You'll find 8 point defects in crystals that contain oxygen listed below together with their density of states near the Fermi level and change in volume per atom, each calculated with rev-vdW-DF2 using VASP.

| crystal | crystal structure | defect | DOS within 0.4 eV of the Fermi level (states/eV per atom) | change in volume (%) |
|---|---|---|---|---|
| CuSnO2 | P4mm | 25% Ga | 0.182 | 0.96 |
| CuSn5O6 | P4mm | 16.7% N | 0.198 | −2.58 |
| NiO | rock salt | Sb-doped, cell of 32 atoms | 0.664 | 5.79 |
| SnO | Pmmn | 12.5% Ga, −1.6% biaxial strain in the (100) plane | 0.127 | −3.13 |
| VClO | Pmmn | 25% Co | 0.645 | −1.57 |
| CuSn3O4 | P4mm | Ag-doped, cell of 32 atoms | 0.243 | −3.06 |
| Ca3InO | Pm-3m | 16.7% Na | 0.502 | −0.18 |
| TiBrO | Pmmn | 25% Te | 0.649 | 5.74 |

On the whole, crystals with a larger change in volume per atom also have a higher density of states near the Fermi level, though not without exceptions. CuSnO2 with 25% Ga has a larger change in volume per atom than VClO with 25% Co (0.96 % against −1.57 %), but its density of states near the Fermi level, 0.182 states/eV per atom, is lower than that of VClO with 25% Co, 0.645 states/eV per atom.